The table lists maximum shift of a host atom, outward shift of the neighbours and defect formation energy for 8 cadmium vacancies, all calculated with PBEsol in VASP 6.6.1.

| crystal | crystal structure | defect | max. shift of a host atom (Å) | mean outward shift of neighbours (Å) | defect formation energy (eV) |
|---|---|---|---|---|---|
| CdAg3 | P6_3/mmc | Cd vacancy, cell of 23 atoms | 0.052 | -0.041 | 0.95 |
| CdPt3 | Cu3Au type | Cd vacancy, cell of 31 atoms | 0.071 | -0.071 | 1.26 |
| CdRh2Sn | Heusler | Cd vacancy, cell of 31 atoms | 0.072 | -0.005 | 0.84 |
| CdS | zinc blende | Cd vacancy, cell of 31 atoms | 0.138 | -0.138 | 2.81 |
| TiCd2SnO6 | R3 | Cd vacancy (site 1 of 2), cell of 39 atoms | 0.152 | 0.104 | 5.29 |
| Zn2CdSeS2 | I-4m2 | Cd vacancy, cell of 29 atoms | 0.171 | -0.158 | 3.57 |
| Cd4SeS3 | P3m1 | Cd vacancy (site 2 of 4), cell of 31 atoms | 0.228 | -0.220 | 3.31 |
| ZnCd2SeS2 | I-4m2 | Cd vacancy, cell of 29 atoms | 0.814 | -0.429 | 3.05 |

The outward shift of the neighbours ranged from -0.429 Å for the Cd vacancy in ZnCd2SeS2 to 0.104 Å for the Cd vacancy in TiCd2SnO6. In most pairs of crystals, the one with the larger outward shift of the neighbours had the smaller maximum shift of a host atom. Against this tendency, the Cd vacancy in TiCd2SnO6 had a larger outward shift of the neighbours than the Cd vacancy in CdPt3 (0.104 Å and -0.071 Å) but a larger maximum shift of a host atom (0.152 Å and 0.071 Å). Averaged over the 3 crystals that contain selenium, the outward shift of the neighbours was -0.269 Å. For the rest it was -0.030 Å. Only neutral defects were considered. Their energies assume exchange of atoms with the pure elements.